## Calculated heat capacity at 300 K, lattice parameter a and maximum zone-centre phonon frequency without LO shift of crystals with the zinc-blende structure

The table lists the calculated heat capacity at 300 K, lattice parameter a and maximum zone-centre phonon frequency without LO shift of 14 crystals with the zinc-blende structure. All values were obtained with PET-OMAD-S in UPET.

```
crystal  isobaric heat capacity at 300 K (J/(K·mol of atoms))   a (Å)  max. phonon at Γ, no LO shift (cm⁻¹)
SiGe                                                     21.7  5.5357                                   403
ZnO                                                      20.2  4.5523                                   380
BAs                                                      17.4  4.7778                                   689
CuI                                                      24.6  5.9565                                   144
GaAs                                                     23.4  5.6639                                   255
CdS                                                      23.2  5.8281                                   232
BaO                                                      23.1  5.9013                                   268
AlP                                                      20.7  5.4707                                   432
ZnS                                                      22.6  5.3571                                   278
BSb                                                      18.9  5.2232                                   591
BeSe                                                     19.8  5.1313                                   507
GaP                                                      22.0  5.4384                                   348
AlAs                                                     22.2  5.6795                                   350
GaN                                                      18.0  4.4991                                   530
```

The maximum zone-centre phonon frequency without LO shift ranges from 144 cm⁻¹ for CuI to 689 cm⁻¹ for BAs. Where the maximum zone-centre phonon frequency without LO shift is higher, the heat capacity at 300 K is mostly lower. One deviation from the trend is found when SiGe is compared with ZnO: with a higher maximum zone-centre phonon frequency without LO shift (403 cm⁻¹ against 380 cm⁻¹), SiGe nevertheless has a heat capacity at 300 K that is higher (21.7 J/(K·mol of atoms) against 20.2 J/(K·mol of atoms)). A monotonic decrease of the maximum zone-centre phonon frequency without LO shift is found down the group in the series BAs 689 cm⁻¹, AlAs 350 cm⁻¹, GaAs 255 cm⁻¹.